This brief covers 13 point defects in crystals that contain tellurium. For each, it gives distance to the site's neighbours, maximum gap near the Fermi level and change in volume per atom. The values come from PBE+D3(BJ) calculations run in VASP.

| crystal | crystal structure | defect | mean distance to neighbours (Å) | max. gap near the Fermi level (eV) | change in volume (%) |
|---|---|---|---|---|---|
| Mo2TeSe3 | P3m1 | S-doped, cell of 24 atoms | 2.4156 | 0.591 | -0.771 |
| Mo2TeSe2S | P-3m1 | Cl-doped, cell of 36 atoms | 2.4821 | 0.224 | -0.498 |
| Ga3InTe4 | P3m1 | S-doped, cell of 32 atoms | 2.5541 | 0.262 | -1.565 |
| Ga2In2TeSe3 | P3m1 | As-doped, cell of 32 atoms | 2.6012 | 0.209 | -1.142 |
| MoTeS | Cm | V-doped, cell of 27 atoms | 2.6056 | 0.566 | -1.240 |
| In2TeSe | R3m | 12.5% Zn, −4.5% biaxial strain in the (0001) plane | 2.6326 | 0.576 | -2.184 |
| Sb2Te2S | R3m | 7.14% As | 2.7431 | 0.307 | -1.247 |
| Bi3SbTe4Se2 | R3m | Mn-doped, cell of 30 atoms | 2.8360 | 0.366 | -2.487 |
| Sb2TeSe2 | R-3m | 25% Mg | 2.8606 | 0.208 | -4.527 |
| BiTeCl | P6_3mc | 25% Sb, +4.5% biaxial strain in the (0001) plane | 2.9729 | 0.442 | -1.207 |
| BiSb3Te6 | R3m | Cd-doped, cell of 30 atoms | 3.0490 | 0.364 | -1.277 |
| Bi2Te3 | R-3m | 12.5% Pb | 3.1913 | 0.302 | -0.557 |
| YBiTe3 | R3m | 8.33% I, +0.8% biaxial strain in the (0001) plane | 3.3612 | 0.743 | 0.664 |

There is no clear pattern between the maximum gap near the Fermi level and the change in volume per atom in this data.